# A table of maximum atomic spin moment, volume per atom and formation energy for crystals of space group P4/mmm

For 8 crystals of space group P4/mmm I computed the maximum atomic spin moment, volume per atom and formation energy with PBE+U in VASP. The table gives the results. The mean atomic mass is not a calculated result but follows from the formula.

```
crystal	mean atomic mass (u)	max. spin moment of an atom (μB)	volume per atom (Å³)	formation energy (eV/atom)
Eu2In8Pd	121	6.73	26.1	-0.388
Gd2In6Cd2Pt	129	6.95	24.3	-0.431
Gd2In8Co	117	6.94	23.9	-0.309
Gd4Mn3Ga8Sn8	100	6.95	21.6	-0.290
Eu4Cu4Pd8C	101	6.72	17.7	-0.175
Rb2ZnCoF6	41	2.81	14.7	-2.726
MgNi7O8	35	1.81	9.4	-1.443
MgNi4O5	34	1.79	9.4	-1.593
```

- The 3 crystals that contain indium have a mean volume per atom of 24.8 Å³, the others one of 14.6 Å³.
- As a tendency, I see a larger volume per atom in the crystals whose mean atomic mass is higher.
- Compared with Eu2In8Pd, Gd2In6Cd2Pt has a higher mean atomic mass (129 u against 121 u) and still a volume per atom that is smaller (24.3 Å³ against 26.1 Å³).